Values of maximum shift of a host atom, gap between filled and empty levels and outward shift of the neighbours across oxygen vacancies in crystals that contain oxygen

This table holds the maximum shift of a host atom, gap between filled and empty levels and outward shift of the neighbours for 10 oxygen vacancies in crystals that contain oxygen. None of it is measured: the numbers were computed with r2SCAN, using VASP.

```
crystal      crystal structure                                      defect  max. shift of a host atom (Å)  gap between filled and empty levels (eV)  mean outward shift of neighbours (Å)
MgZn3O4                  Pm-3m  O vacancy (next to 6 Zn), cell of 31 atoms                           0.08                                       2.0                                  -0.1
SiO2                  P4_2/mnm                 O vacancy, cell of 23 atoms                           0.08                                       4.2                                   0.0
Al2O3                     R-3c                 O vacancy, cell of 39 atoms                           0.10                                       4.8                                   0.0
Ta8Ag2O21                 C2/m   O vacancy (site 6 of 8), cell of 30 atoms                           0.17                                       0.1                                   0.2
MgTiO3                    C2/m   O vacancy (site 2 of 3), cell of 29 atoms                           0.18                                       0.9                                   0.2
ZrTiO4                      Pc   O vacancy (site 3 of 4), cell of 23 atoms                           0.20                                       0.7                                   0.0
YInO3                      R32   O vacancy (site 2 of 2), cell of 29 atoms                           0.20                                       1.7                                   0.0
BaMo2Se2O11             Cmc2_1   O vacancy (site 2 of 6), cell of 31 atoms                           0.24                                       0.5                                   0.2
K3TaNb2O9                 Amm2   O vacancy (site 4 of 5), cell of 29 atoms                           0.28                                       0.0                                   0.2
Fe3PO7                     R3m   O vacancy (3-fold site), cell of 32 atoms                           0.69                                       0.0                                   0.1
```

On the whole, the maximum shift of a host atom goes down as the gap between filled and empty levels goes up. Expect some exceptions. Take the O vacancy in YInO3 (gap between filled and empty levels 1.7 eV, maximum shift of a host atom 0.20 Å) and the O vacancy in Ta8Ag2O21 (gap between filled and empty levels 0.1 eV, maximum shift of a host atom 0.17 Å). The first has the larger gap between filled and empty levels, but its maximum shift of a host atom is larger, which goes against the trend.